**Computed defect formation energy and maximum shift of a host atom for a set of hydrogen interstitials**

The defect formation energy and maximum shift of a host atom in this table belong to 17 hydrogen interstitials and result from calculations with PET-OMat-S in UPET 0.3.1.

| crystal | crystal structure | defect | defect formation energy (eV) | max. shift of a host atom (Å) |
|---|---|---|---|---|
| Ti2AlCu | P4/mmm | H interstitial, cell of 33 atoms | -0.26 | 0.084 |
| K2NaCl3 | P-3m1 | H interstitial, cell of 25 atoms | 2.32 | 0.051 |
| Hf2Si | I4/mcm | H interstitial, cell of 25 atoms | -0.63 | 0.043 |
| Zr4WC5 | R-3m | H interstitial, cell of 31 atoms | 0.70 | 0.151 |
| MnGa2Se4 | I-42m | H interstitial, cell of 29 atoms | 0.71 | 0.237 |
| SrS | rock salt | H interstitial, cell of 33 atoms | 1.58 | 0.188 |
| Mg6SiGe2 | Immm | H interstitial, cell of 37 atoms | 0.92 | 0.092 |
| ZrReSi | P-62m | H interstitial, cell of 28 atoms | 0.29 | 0.066 |
| In2Co3S2 | R-3m | H interstitial, cell of 29 atoms | 0.33 | 0.211 |
| ZrN | NiAs type | H interstitial, cell of 37 atoms | 0.54 | 0.035 |
| Mg | hcp | H interstitial, cell of 37 atoms | 0.19 | 0.071 |
| SiO2 | P4_12_12 | H interstitial, cell of 25 atoms | 2.44 | 0.038 |
| HfCo2 | cubic Laves | H interstitial, cell of 25 atoms | 0.18 | 0.105 |
| Si | Cmcm | H interstitial, +1% biaxial strain in the (11-20) plane, cell of 33 atoms | 1.29 | 0.440 |
| GaAs | Cmc2_1 | H interstitial, +1% biaxial strain in the (10-10) plane, cell of 33 atoms | 1.23 | 0.484 |
| Li2S | antifluorite | H interstitial, cell of 49 atoms | 1.91 | 0.053 |
| Os | hcp | H interstitial, +1.5% biaxial strain in the (0001) plane, cell of 37 atoms | 0.73 | 0.035 |

If you sort by maximum shift of a host atom, the defect formation energies come out with no clear pattern. We treat the defects as neutral and take the pure elements as the source and sink for added or removed atoms.